**Calculated electron affinity and band gap of films that contain tin**

I calculated the electron affinity and band gap of 8 films that contain tin with PBE, using GPAW with local orbitals, and put the results in the table below.

```
crystal           crystal structure             film  electron affinity (eV)  band gap (eV)
GeSnSe2(11-20)                  R3m            4.1 Å                    3.60            1.1
Si3GeSn2(11-20)                P3m1  4.2 Å, H-capped                    2.90            2.1
SiGe2Sn(11-20)                  R3m  4.2 Å, H-capped                    3.02            1.9
CdMoSnO6(11-20)                P312           10.7 Å                    5.59            1.8
GeSnTeS(11-20)                  R3m            6.3 Å                    3.95            0.7
SnC(110)                zinc blende  9.0 Å, H-capped                    2.62            1.9
GeSn(110)               zinc blende  6.6 Å, H-capped                    3.61            0.9
SnPb2SeS2(11-20)               P3m1            4.3 Å                    3.05            1.4
```

As a rough trend, the entries with a larger band gap have a smaller electron affinity. I'd point to CdMoSnO6(11-20) and GeSnSe2(11-20) as one exception. The band gap is 1.8 eV for CdMoSnO6(11-20) and 1.1 eV for GeSnSe2(11-20), while the electron affinity is 5.59 eV for CdMoSnO6(11-20) and 3.60 eV for GeSnSe2(11-20), so the electron affinity of CdMoSnO6(11-20) is larger despite its larger band gap. The electron affinity ranges from 2.62 eV for SnC(110) up to 5.59 eV for CdMoSnO6(11-20).